**Computed values for crystals of space group Pm-3m: formation energy and lattice parameter a**

Calculations with PBE+D3, performed in SIESTA, provide the formation energy and lattice parameter a of 9 crystals of space group Pm-3m, which are shown in the table. While the other quantities were calculated, the mean atomic mass is obtained simply from the formula.

```
crystal	mean atomic mass (u)	formation energy (eV/atom)	a (Å)
K3LiBr4	55	-2.0703	6.43
Ca3CdF8	32	-3.7002	5.49
Rb4ClF3	54	-2.6883	6.04
Zn3CdF8	38	-2.3370	5.16
Ba3CdF8	56	-3.6416	6.03
Rb4Cl3F	58	-2.4021	6.51
Sr3CdF8	44	-3.7127	5.74
KLi3Br4	47	-1.8934	5.87
Mg3CdF8	28	-3.2390	5.14
```

Of all the entries, Mg3CdF8 shows the smallest lattice parameter a and Rb4Cl3F the largest, with values of 5.14 Å and 6.51 Å respectively. In general, the mean atomic mass is higher where the lattice parameter a is larger, with some exceptions. A case that does not fit is that of K3LiBr4 and Ba3CdF8. The lattice parameter a is 6.43 Å for K3LiBr4 and 6.03 Å for Ba3CdF8, and the mean atomic mass is 55 u and 56 u, so the crystal with the larger lattice parameter a here has the lower mean atomic mass. The series Mg3CdF8 5.14 Å, Ca3CdF8 5.49 Å, Sr3CdF8 5.74 Å, Ba3CdF8 6.03 Å differs only in one element, taken from successive rows of the same group, and its lattice parameter a increases throughout. Of the crystals listed, 5 contain cadmium. Their mean lattice parameter a is 5.51 Å, while the mean for all others is 6.21 Å.